Calculated density and volume per atom for crystals of space group Cmce

The density and volume per atom of 11 crystals of space group Cmce were computed in the unnamed code at the r2SCAN level and are listed here. The mean atomic mass is not a calculated result but follows from the formula.

| crystal | mean atomic mass (u) | density (g/cm³) | volume per atom (Å³) |
|---|---|---|---|
| K | 39.1 | 0.8 | 80.29 |
| Ba | 137.3 | 3.3 | 68.48 |
| Sr | 87.6 | 2.5 | 57.10 |
| Tl | 204.4 | 10.1 | 33.74 |
| Cl | 35.5 | 2.1 | 27.96 |
| Zr | 91.2 | 6.0 | 25.07 |
| Mg | 24.3 | 1.7 | 23.96 |
| Hf | 178.5 | 13.2 | 22.51 |
| Ge | 72.6 | 5.9 | 20.52 |
| F | 19.0 | 2.2 | 14.25 |
| SnO2 | 50.2 | 6.0 | 13.89 |

Hf has the highest density, 13.2 g/cm³, while K has the lowest, 0.8 g/cm³. Where the mean atomic mass is higher, the density is usually higher too. Compare K with F: the mean atomic mass is 39.1 u against 19.0 u, while the density is 0.8 g/cm³ against 2.2 g/cm³, so K has the lower density despite the higher mean atomic mass. Volume per atom explains why K is less dense than F. It is 80.29 Å³ for K and 14.25 Å³ for F. With density defined as mean atomic mass over volume per atom, this outweighs the heavier atoms of K. Likewise, the mean atomic mass of Ba is higher than that of SnO2, 137.3 u against 50.2 u, yet the density of Ba is lower, 3.3 g/cm³ against 6.0 g/cm³. Heavier atoms would raise the density of Ba, but they take up more room: 68.48 Å³ per atom for Ba, 13.89 Å³ for SnO2. As density is mean atomic mass over volume per atom, the volume wins and Ba is less dense.